**Young's modulus, density and elastic constant C11 of crystals of space group P4/mmm that contain platinum, calculated**

The table gives Young's modulus, density and elastic constant C11 of 10 crystals of space group P4/mmm that contain platinum. These are calculated values, obtained with PET-OMat-S in UPET.

```
crystal	Young's modulus (GPa)	density (g/cm³)	C11 (GPa)
LuIn2Pt	79.5	11.69	118.5
GaCu6Pt	118.4	10.54	185.2
Al5Ni4Pt	164.2	7.47	198.1
Mn2Ni5Pt	232.3	10.41	242.4
Ni9PdPt2	225.8	11.75	274.8
Ta6PdPt	162.2	16.55	283.3
Fe3Pd2Pt	204.1	11.49	286.1
Al2PtIr	199.4	12.84	316.6
PtWMo2	253.3	15.12	321.7
Ta2PtW	210.6	18.12	338.9
```

Ta2PtW has the highest density in the table, at 18.12 g/cm³. Al5Ni4Pt has the lowest, at 7.47 g/cm³. Crystals with a higher elastic constant C11 mostly have a higher density as well.

Mn2Ni5Pt and LuIn2Pt go against this. Mn2Ni5Pt has the higher elastic constant C11 (242.4 GPa against 118.5 GPa), yet its density is lower: 10.41 g/cm³ against 11.69 g/cm³. For crystals that contain nickel (3 of them), the average density is 9.88 g/cm³. For the others it is 13.76 g/cm³. A similar elastic constant C11 does not mean a similar density. Ta6PdPt and Fe3Pd2Pt show 283.3 GPa and 286.1 GPa, but 16.55 g/cm³ and 11.49 g/cm³.